This entry collects minimum direct gap and ionisation energy of 9 films that contain yttrium. We calculated everything with HSE06@PBE, using GPAW. The structures used here were relaxed with PBE first.

| crystal | crystal structure | film | minimum direct gap (eV) | ionisation energy (eV) |
|---|---|---|---|---|
| YZnAsO(100) | P4/nmm | 4.0 Å | 1.7 | 4.71 |
| Y2SO2(11-20) | P-3m1 | 3.8 Å | 3.9 | 5.83 |
| KYS2(11-20) | R-3m | 4.0 Å | 4.1 | 6.04 |
| Y2HfO5(001) | Cmcm | 5.4 Å | 4.2 | 5.26 |
| LaYO3(11-20) | P3m1 | 3.8 Å | 4.6 | 5.61 |
| Y2Si2SeO6(110) | – | 11 Å, Se at the surface | 5.3 | 7.21 |
| YNbO4(001) | P2/c | 8.0 Å | 5.7 | 8.41 |
| Y2O3(0001) | P-3m1 | 5.9 Å | 5.7 | 7.60 |
| CsKY2F8(11-20) | – | 8 Å, Cs at the surface | 8.4 | 9.12 |

- Minimum direct gap and ionisation energy tend to go up together here: where the minimum direct gap is larger, the ionisation energy is mostly higher as well.
- Compare Y2HfO5(001) with Y2SO2(11-20): minimum direct gap is 4.2 eV and 3.9 eV, ionisation energy is 5.26 eV and 5.83 eV. So Y2HfO5(001) has the larger minimum direct gap but the lower ionisation energy.
- Likewise for LaYO3(11-20) and KYS2(11-20): with 4.6 eV against 4.1 eV, LaYO3(11-20) has the larger minimum direct gap, yet LaYO3(11-20) is the one whose ionisation energy is lower (5.61 eV vs. 6.04 eV).
- Of all crystals in the table, CsKY2F8(11-20) has the highest ionisation energy (9.12 eV) and YZnAsO(100) the lowest ionisation energy (4.71 eV).